# Calculated distance to the site's neighbours and change in volume per atom of point defects in crystals that contain gallium

Listed here are 11 point defects in crystals that contain gallium with their distance to the site's neighbours and change in volume per atom, calculated at the r2SCAN level using VASP.

```
crystal      crystal structure                      defect  mean distance to neighbours (Å)  change in volume (%)
Al2Ga3As5                  R3m   P-doped, cell of 30 atoms                             2.38                -0.786
AlGa2PN2                    Cm                    12.5% Hg                             2.31                 2.352
AlGa2In3N6                P3m1  Sn-doped, cell of 36 atoms                             2.10                 1.824
SrGaAg2                   R-3m                    12.5% Ca                             3.50                -1.065
Al2GaIn5N8                  Cm                      10% Ge                             1.94                -1.272
GaInO3                     R3c  Si-doped, cell of 40 atoms                             1.84                -0.115
AlGa2InSb3P                 Pm  Zn-doped, cell of 32 atoms                             2.58                -0.770
GaInCuAgTe4                I-4                      20% Hg                             2.81                 0.686
GaIn3Te3Se                  Cm                     16.7% I                             3.17                 2.185
Al4GaSb4As                  Cm  Zn-doped, cell of 30 atoms                             2.58                -0.372
Ga6PN5                      Cm                       20% C                             1.97                 0.932
```

The change in volume per atom does not follow the distance to the site's neighbours in any evident way here. Al2GaIn5N8 with 10% Ge and Ga6PN5 with 20% C have nearly the same distance to the site's neighbours (1.94 Å and 1.97 Å), yet their changes in volume per atom differ clearly: -1.272 % against 0.932 %. Of the crystals in the table, AlGa2PN2 with 12.5% Hg has the largest change in volume per atom (2.352 %) and Al2GaIn5N8 with 10% Ge the smallest (-1.272 %).